## Calculated work function and density of states near the Fermi level for films that contain silicon

The table lists the work function and density of states near the Fermi level of 6 films that contain silicon. All values were calculated with revPBE in VASP. Before these calculations, the structures were relaxed with LDA.

```
crystal          crystal structure                     film  work function (eV)  DOS within 0.2 eV of the Fermi level (states/eV per atom)
VW3Si3Ge2(100)                   –   12 Å, V at the surface               3.667                                                        0.5
TaW3Si3Ge2(100)                  –  12 Å, Ta at the surface               3.442                                                        0.4
W3Si4Ge2(100)                    –  12 Å, Si at the surface               4.564                                                        0.4
PtW3Si3Ge2(100)                  –  12 Å, Pt at the surface               4.460                                                        0.6
ZrTiSi2(010)                P2_1/m                    7.3 Å               3.583                                                        0.6
Ta2Si(101)                  I4/mcm                    9.7 Å               3.862                                                        0.8
```

In this table the density of states near the Fermi level and the work function show no clear relation.